# Computed band gap, volume per atom and minimum optical phonon frequency of crystals that contain thallium

For 7 crystals that contain thallium we compute the band gap, volume per atom and minimum optical phonon frequency with optB88-vdW in CP2K. The table gives the values.

```
crystal   structure  band gap (eV)  volume per atom (Å³)  min. optical phonon at Γ (cm⁻¹)
LaTlS2         R-3m          1.903                  29.6                            41.97
AlTlSeS         R3m          0.000                  23.0                            47.68
InTlTe2      I4/mcm          0.397                  34.6                            21.26
Ti3TlC        Pm-3m          0.000                  15.5                           139.23
ZnTlAsSe        R3m          0.000                  28.4                            48.30
InTlSe2      I4/mcm          0.688                  29.3                            15.08
LaTlTe2        R-3m          0.938                  38.7                            42.29
```

The table shows a tendency for the band gap to decrease as the minimum optical phonon frequency increases. LaTlS2 departs from this tendency. Its minimum optical phonon frequency is higher than that of InTlSe2 (41.97 cm⁻¹ against 15.08 cm⁻¹), but its band gap is larger (1.903 eV against 0.688 eV).